# Mean nearest-neighbour distance, formation energy and band gap of crystals of space group Cm that contain nitrogen

The table below lists the mean nearest-neighbour distance, formation energy and band gap of 16 crystals of space group Cm that contain nitrogen, all calculated with LDA in CP2K.

| crystal | mean nearest-neighbour distance (Å) | formation energy (eV/atom) | band gap (eV) |
|---|---|---|---|
| ScAl4GaIn2N8 | 1.92 | -1.20 | 2.164 |
| VInN2Cl2 | 2.04 | -0.83 | 1.262 |
| Sc2AlGaN4 | 2.09 | -1.62 | 0.873 |
| Y2ScInN4 | 2.28 | -1.65 | 0.843 |
| Al5GaP4N2 | 2.08 | -0.71 | 0.191 |
| Al5InAs2N4 | 2.01 | -0.76 | 0.000 |
| Al2GaSb2N | 2.16 | -0.33 | 0.000 |
| Ga3BP3N | 1.97 | -0.28 | 0.000 |
| Al2In4AsPN4 | 2.07 | -0.37 | 0.000 |
| GaIn5As3N3 | 2.23 | -0.07 | 0.000 |
| Al2In3As3N2 | 2.17 | -0.36 | 0.000 |
| AlIn2AsN2 | 2.08 | -0.34 | 0.000 |
| AlGa3SbPN2 | 2.05 | -0.29 | 0.000 |
| AlIn2PN2 | 2.06 | -0.41 | 0.000 |
| Ga3BAs3N | 2.02 | -0.13 | 0.000 |
| Ga3BSb3N | 2.12 | 0.09 | 0.000 |

Ga3BSb3N has the highest formation energy here, 0.09 eV/atom, while Y2ScInN4 has the lowest formation energy, -1.65 eV/atom. Crystals with a higher formation energy mostly have a smaller band gap. The tendency does not hold everywhere. Compare ScAl4GaIn2N8 and Y2ScInN4: the formation energy is -1.20 eV/atom for ScAl4GaIn2N8 and -1.65 eV/atom for Y2ScInN4, while the band gap is 2.164 eV for ScAl4GaIn2N8 and 0.843 eV for Y2ScInN4, so the band gap of ScAl4GaIn2N8 is larger.